**Lattice parameter c, minimum direct gap and lattice parameter b of crystals of space group P2/c that contain oxygen**

Calculation setup: PBE, code VASP. The table gives lattice parameter c, minimum direct gap and lattice parameter b for 11 crystals of space group P2/c that contain oxygen. The average atomic mass column is taken from the chemical formula, not computed.

| crystal | mean atomic mass (u) | c (Å) | minimum direct gap (eV) | b (Å) |
|---|---|---|---|---|
| NbInO4 | 45 | 5.20 | 3.3 | 5.87 |
| LaTaO4 | 64 | 5.51 | 4.1 | 5.77 |
| ZnTeO4 | 43 | 5.12 | 0.9 | 5.77 |
| ScTaO4 | 48 | 5.16 | 4.0 | 5.76 |
| LaNbO4 | 49 | 5.52 | 3.6 | 5.76 |
| LuTaO4 | 70 | 5.25 | 4.4 | 5.75 |
| NbBiO4 | 61 | 5.41 | 2.3 | 5.74 |
| ZnSeO4 | 35 | 4.85 | 0.7 | 5.62 |
| YTaO4 | 56 | 5.33 | 4.4 | 5.54 |
| ZrTiO4 | 34 | 5.83 | 2.8 | 5.54 |
| TaAlO4 | 45 | 4.93 | 3.9 | 5.52 |

Minimum direct gap tends to follow mean atomic mass: the entries with a higher mean atomic mass mostly show a larger minimum direct gap. The tendency breaks for NbBiO4 and TaAlO4. Although the mean atomic mass of NbBiO4 (61 u) is higher than that of TaAlO4 (45 u), the minimum direct gap of NbBiO4 (2.3 eV) is smaller than that of TaAlO4 (3.9 eV). The substitution series ScTaO4 4.0 eV, YTaO4 4.4 eV, LaTaO4 4.1 eV shows no steady direction in minimum direct gap. Mean minimum direct gap: 4.2 eV for the 5 crystals that contain tantalum, 2.3 eV for the remaining ones.